**Refractive index and density of crystals that contain fluorine**

The table lists the refractive index and density of 12 crystals that contain fluorine, calculated with PBE+D3(BJ) in the unnamed code.

```
crystal         long-wavelength refractive index  density (g/cm³)
AsH4F (Cmc2_1)                               1.3             1.10
KF (rock salt)                               1.4             2.52
PF5 (I4/m)                                   1.4             2.66
TiF4 (I4/mmm)                                1.7             3.18
AsF5 (I4/m)                                  1.4             3.29
NbF5 (I4/m)                                  1.5             3.43
GeF4 (I4/mmm)                                1.5             3.72
BiAsF10 (P4/m)                               1.5             4.22
SnF4 (I4/mmm)                                1.6             4.63
BiF5 (I4/m)                                  1.6             5.23
ZrHfF8 (C222)                                1.6             5.56
PbF4 (I4/mmm)                                1.7             6.03
```

As a rule, the crystals with the higher density are also those whose refractive index is higher. One counterexample is BiAsF10, whose density of 4.22 g/cm³ is higher than that of TiF4 (3.18 g/cm³), although its refractive index, 1.5, is lower than the 1.7 of TiF4. The series GeF4 3.72 g/cm³, SnF4 4.63 g/cm³, PbF4 6.03 g/cm³ differs only in one element, taken from successive rows of the same group. The density rises with each step. Grouping the table shows a mean density of 2.87 g/cm³ among the 3 crystals that contain arsenic and of 4.11 g/cm³ among the remainder.